# Computed electron affinity, band gap and ionisation energy, films with (11-20) faces

The table below lists the electron affinity, band gap and ionisation energy of 12 films with (11-20) faces, which we calculate with PBE0 in the unnamed code. All structures come from a prior relaxation with PBEsol.

| crystal | crystal structure | film | electron affinity (eV) | band gap (eV) | ionisation energy (eV) |
|---|---|---|---|---|---|
| LaAlO3(11-20) | R-3c | 5.4 Å | 1.3 | 5.88 | 7.2 |
| ZnS(11-20) | P6_3mc | 7.6 Å | 2.7 | 4.59 | 7.3 |
| MgGaInO4(11-20) | R3m | 8.4 Å | 3.2 | 4.09 | 7.3 |
| Zn5Te3S2(11-20) | R3m | 8.2 Å | 2.8 | 3.49 | 6.3 |
| YScInN3(11-20) | P3m1 | 10.0 Å | 1.9 | 2.60 | 4.5 |
| Sc2AlInN4(11-20) | R-3m | 6.3 Å | 2.7 | 2.35 | 5.1 |
| AlGa4Sb5(11-20) | R3m | 4.3 Å | 3.3 | 2.28 | 5.6 |
| AlIn4Sb2P3(11-20) | R3m | 8.6 Å | 3.4 | 2.27 | 5.7 |
| Sc3InN4(11-20) | R-3m | 8.0 Å | 2.4 | 2.07 | 4.5 |
| GaIn3N4(11-20) | R3m | 8.6 Å | 4.1 | 2.03 | 6.2 |
| Al2TeC(11-20) | R3m | 10.8 Å | 3.4 | 1.92 | 5.3 |
| Pb5Te2Se2S(11-20) | R3m | 6.6 Å | 3.5 | 1.58 | 5.1 |

The table shows a tendency for band gap to fall where electron affinity rises. One departure is seen for MgGaInO4(11-20), whose electron affinity of 3.2 eV is larger than the 2.4 eV of Sc3InN4(11-20), while its band gap of 4.09 eV is larger than the 2.07 eV of Sc3InN4(11-20). The 3 crystals that contain gallium have a mean electron affinity of 3.5 eV, the others one of 2.7 eV.